# Outward shift of the neighbours and maximum shift of a host atom: mercury vacancies

This table holds calculated outward shift of the neighbours and maximum shift of a host atom for 8 mercury vacancies. The method is PBE, and the program is Quantum ESPRESSO.

| crystal | crystal structure | defect | mean outward shift of neighbours (Å) | max. shift of a host atom (Å) |
|---|---|---|---|---|
| Cs2HgPdI6 | I4/mmm | Hg vacancy, cell of 39 atoms | 0.6 | 0.625 |
| BaHg | CsCl type | Hg vacancy, cell of 31 atoms | 0.0 | 0.043 |
| K4HgP2 | R-3m | Hg vacancy, cell of 27 atoms | 0.0 | 0.172 |
| CdHgTeSe | R3m | Hg vacancy, cell of 27 atoms | -0.1 | 0.268 |
| ZnCdHgS3 | P3m1 | Hg vacancy (site 2 of 2), cell of 35 atoms | -0.2 | 0.192 |
| ZnHgS2 | P3m1 | Hg vacancy (site 3 of 3), cell of 35 atoms | -0.2 | 0.265 |
| HgCdTe2 | P-4m2 | Hg vacancy, cell of 31 atoms | -0.2 | 0.247 |
| Cd3Hg3Te4Se2 | P3m1 | Hg vacancy (site 1 of 3), cell of 35 atoms | -0.3 | 0.302 |

No clear link between the maximum shift of a host atom and the outward shift of the neighbours shows up in these rows. The maximum shift of a host atom ranges from 0.043 Å for the Hg vacancy in BaHg up to 0.625 Å for the Hg vacancy in Cs2HgPdI6.